**The net spin moment per atom and band gap of crystals of space group I4mm**

We calculate the net spin moment per atom and band gap of 10 crystals of space group I4mm with vdW-DF-cx in SIESTA, and the following table reports the results. Before these calculations, we relax the crystal structures with PBEsol.

| crystal | net moment per atom (μB) | band gap (eV) |
|---|---|---|
| Fe2Co2Ni | 1.8 | 0.00 |
| Fe2NiPt2 | 1.3 | 0.00 |
| Fe2NiRu2 | 0.9 | 0.00 |
| NaTlNiF4 | 0.3 | 0.57 |
| KNaNiF4 | 0.3 | 0.44 |
| CsNaNiF4 | 0.3 | 0.50 |
| NaNiAgF4 | 0.3 | 0.42 |
| RbNaNiF4 | 0.3 | 0.54 |
| TaVSe5 | 0.1 | 0.00 |
| LuVHg | 0.0 | 0.00 |

The band gap does not follow the net spin moment per atom in any evident way here. A mean net spin moment per atom of 1.3 μB characterizes the 3 crystals that contain iron, compared with 0.2 μB for the others. The net spin moment per atom spans a range from 0.0 μB for LuVHg to 1.8 μB for Fe2Co2Ni.